## Maximum zone-centre phonon frequency without LO shift and mean nearest-neighbour distance calculated for crystals that contain silver

All values of maximum zone-centre phonon frequency without LO shift and mean nearest-neighbour distance in this table come from AM05 calculations performed with VASP 6.6.1 on 6 crystals that contain silver.

```
crystal            max. phonon at Γ, no LO shift (cm⁻¹)  mean nearest-neighbour distance (Å)
AlAgS2 (P3m1)                                       443                                 2.40
LiAgF2 (P3m1)                                       530                                 1.93
Ag2O (Pn-3m)                                        554                                 2.04
AgAu (P4/mmm)                                       164                                 2.85
LiAgF2 (P6_3/mmc)                                   549                                 2.14
CuAgCl2 (R3m)                                       254                                 2.35
```

Among these crystals, Ag2O has the highest maximum zone-centre phonon frequency without LO shift, 554 cm⁻¹, and AgAu the lowest maximum zone-centre phonon frequency without LO shift, 164 cm⁻¹. In most cases, a higher maximum zone-centre phonon frequency without LO shift goes together with a smaller mean nearest-neighbour distance. An exception is AlAgS2: its maximum zone-centre phonon frequency without LO shift (443 cm⁻¹) is higher than that of CuAgCl2 (254 cm⁻¹), yet its mean nearest-neighbour distance, 2.40 Å, is larger than that of CuAgCl2 (2.35 Å).